The table lists lattice parameter c, Fermi velocity and density for 11 crystals with the hcp structure, all calculated with revPBE in SIESTA 5.4.2.

```
crystal  c (Å)  mean Fermi velocity (×10⁵ m/s)  density (g/cm³)
Li        5.03                             8.0            0.557
Mg        5.17                             9.4            1.723
Al        4.73                            14.8            2.717
Ti        4.67                             2.7            4.480
Zn        4.42                            12.1            7.671
Cu        4.23                             9.7            8.616
Ni        4.09                             1.9            8.856
Mo        4.91                             5.0            9.764
Ag        4.82                            13.4            9.815
Ru        4.31                             6.6           12.052
Ir        4.46                             5.1           21.707
```

For this set, Fermi velocity shows no obvious dependence on density. Of all entries, Al comes out with the highest Fermi velocity (14.8 ×10⁵ m/s) and Ni with the lowest Fermi velocity (1.9 ×10⁵ m/s). Mo and Ag have nearly the same density (9.764 g/cm³ and 9.815 g/cm³), but their Fermi velocity differs clearly: 5.0 ×10⁵ m/s against 13.4 ×10⁵ m/s. With revPBE, expect volumes a little above measurement and densities a little below.